Below are the shear modulus and longitudinal speed of sound of 7 crystals that contain zinc. All values were calculated with PET-OMat-S in UPET.

```json
[
  {"crystal": "Ca2ZnPt", "structure": "Amm2", "shear modulus (GPa)": 20.63, "longitudinal speed of sound (km/s)": 3.54},
  {"crystal": "ZnSiSb2", "structure": "I-42d", "shear modulus (GPa)": 30.97, "longitudinal speed of sound (km/s)": 4.29},
  {"crystal": "ZnSnAs2", "structure": "I-42d", "shear modulus (GPa)": 27.61, "longitudinal speed of sound (km/s)": 4.08},
  {"crystal": "Zn6Te3Se2S", "structure": "Pm", "shear modulus (GPa)": 24.56, "longitudinal speed of sound (km/s)": 3.98},
  {"crystal": "HfZn3", "structure": "Fm-3m", "shear modulus (GPa)": 20.41, "longitudinal speed of sound (km/s)": 3.58},
  {"crystal": "TiZnNi2", "structure": "Pmmm", "shear modulus (GPa)": 41.92, "longitudinal speed of sound (km/s)": 5.24},
  {"crystal": "ZnHg4Te3S2", "structure": "R3m", "shear modulus (GPa)": 15.19, "longitudinal speed of sound (km/s)": 2.92}
]
```

The shear modulus and the longitudinal speed of sound tend to rise together: a higher shear modulus usually goes with a higher longitudinal speed of sound. Ca2ZnPt goes against this tendency: its shear modulus is higher than that of HfZn3 (20.63 GPa against 20.41 GPa), yet its longitudinal speed of sound is lower (3.54 km/s against 3.58 km/s). The longitudinal speed of sound of TiZnNi2, 5.24 km/s, is the highest value in the table, and that of ZnHg4Te3S2, 2.92 km/s, is the lowest.